### Point defects in crystals that contain carbon: change in volume per atom and distance to the site's neighbours

Calculations with MS2 in GPAW supply the change in volume per atom and distance to the site's neighbours of 9 point defects in crystals that contain carbon, which the following table sets side by side.

| crystal | crystal structure | defect | change in volume (%) | mean distance to neighbours (Å) |
|---|---|---|---|---|
| B4C | R-3m | 8.33% Si | 7.862 | 1.963 |
| NaC | I4_1/acd | 12.5% Sr | 3.792 | 2.720 |
| ZrTaCN | R3m | 25% Nb, +4.5% biaxial strain in the (0001) plane | 0.137 | 2.301 |
| TaSiC2 | P3m1 | 25% As | 15.780 | 2.354 |
| LuNi2B2C | I4/mmm | 25% N | -0.752 | 1.337 |
| SiC | P6_3mc | 16.7% N | -1.414 | 1.871 |
| Ti3Ta2Nb3C4 | P3m1 | 25% Cl | 11.060 | 2.774 |
| SnC | zinc blende | 25% N | 0.568 | 2.192 |
| HfTa2NbC4 | Cmmm | 25% Zr | 1.945 | 2.299 |

Where the distance to the site's neighbours is larger, the change in volume per atom tends to be larger too. With a distance to the site's neighbours of 2.301 Å, ZrTaCN with 25% Nb outranks B4C with 8.33% Si at 1.963 Å. Its change in volume per atom, however, comes out smaller: 0.137 % for ZrTaCN with 25% Nb against 7.862 % for B4C with 8.33% Si. Split the table in two: 4 crystals contain tantalum and average a change in volume per atom of 7.231 %, and the remaining ones average 2.011 %. The distance to the site's neighbours barely separates NaC with 12.5% Sr (2.720 Å) from Ti3Ta2Nb3C4 with 25% Cl (2.774 Å). The change in volume per atom does, with 3.792 % against 11.060 %.